Calculated density, lattice parameter c and mean nearest-neighbour distance for crystals of space group Pnma that contain gallium

The table lists density, lattice parameter c and mean nearest-neighbour distance for 6 crystals of space group Pnma that contain gallium. All values were calculated with PET-MAD-S 1.6 in UPET.

| crystal | density (g/cm³) | c (Å) | mean nearest-neighbour distance (Å) |
|---|---|---|---|
| ThGa | 10.10 | 6.03 | 2.85 |
| ZrGa | 6.90 | 5.51 | 2.68 |
| GaAu | 12.44 | 6.30 | 2.61 |
| ScGaO3 | 5.38 | 5.02 | 1.98 |
| GaIr | 14.71 | 6.61 | 2.51 |
| LaGaO3 | 7.23 | 5.52 | 2.07 |

The order by lattice parameter c and the order by density agree, with no exception. GaIr has the largest lattice parameter c in the table, 6.61 Å. ScGaO3 has the smallest lattice parameter c, 5.02 Å.